The table lists the electron affinity, minimum direct gap and ionisation energy of 8 sheets that contain sulfur, as calculated with HSE06 in VASP 6.6.1. The crystal structures had been relaxed with PBE+D3(BJ) before these calculations were made.

| crystal | form | electron affinity (eV) | minimum direct gap (eV) | ionisation energy (eV) |
|---|---|---|---|---|
| SiS2 | 3 layers | 3.0 | 4.3 | 7.18 |
| GaS | 3 layers | 3.7 | 2.9 | 6.33 |
| Hf3SeS5 | single layer | 4.9 | 2.6 | 6.73 |
| MoS2 | turned 180°, S over S | 3.9 | 2.4 | 6.12 |
| InS | 3 layers | 4.4 | 2.1 | 6.46 |
| ZrHfS4 | 2 layers | 5.1 | 1.8 | 6.90 |
| Hf3TiS8 | 2 layers | 5.3 | 1.4 | 6.72 |
| TiS2 | single layer | 5.5 | 1.1 | 6.05 |

- Of all entries, SiS2 has the largest minimum direct gap, at 4.3 eV, while TiS2 has the smallest, at 1.1 eV.
- Where the electron affinity is larger, the minimum direct gap is mostly smaller.
- An exception is found in Hf3SeS5 and MoS2: the electron affinity of Hf3SeS5 is larger (4.9 eV against 3.9 eV), yet its minimum direct gap is larger (2.6 eV against 2.4 eV).